The following entries cover 13 films with (100) faces. Their minimum direct gap and mean nearest-neighbour distance are calculated values, obtained with PBE in CP2K.

| crystal | crystal structure | film | minimum direct gap (eV) | mean nearest-neighbour distance (Å) |
|---|---|---|---|---|
| SiO2(100) | P4_12_12 | 7.5 Å | 6.17 | 1.6282 |
| ZrO2(100) | P4_2/mnm | 9.8 Å | 3.88 | 2.0167 |
| HfO2(100) | P4_2/nmc | 12.6 Å | 3.77 | 2.0407 |
| ScGaO3(100) | C2/m | 19.0 Å | 3.35 | 1.9119 |
| HfTiO4(100) | C2 | 7.3 Å | 3.05 | 1.8797 |
| SrTiO3(100) | I4/mcm | 5.5 Å | 3.03 | 1.9787 |
| LaTaO4(100) | I-4m2 | 6.0 Å | 2.26 | 2.0000 |
| TiO2(100) | C2/m | 11.6 Å | 1.99 | 1.8582 |
| TaSi2BiO8(100) | I-4m2 | 3.4 Å | 1.92 | 1.7215 |
| NbGaO4(100) | Cmmm | 6.5 Å | 1.91 | 1.8636 |
| ZrSe2(100) | Pca2_1 | 13.3 Å | 1.04 | 2.6110 |
| SrAgSeF(100) | P4/nmm | 10.5 Å | 0.66 | 2.5728 |
| GeSnO4(100) | Cmmm | 9.7 Å | 0.32 | 1.9390 |

The values give no sign of a systematic link between the minimum direct gap and the mean nearest-neighbour distance. Of the crystals listed, SiO2(100) has the largest minimum direct gap, at 6.17 eV, and GeSnO4(100) the smallest, at 0.32 eV.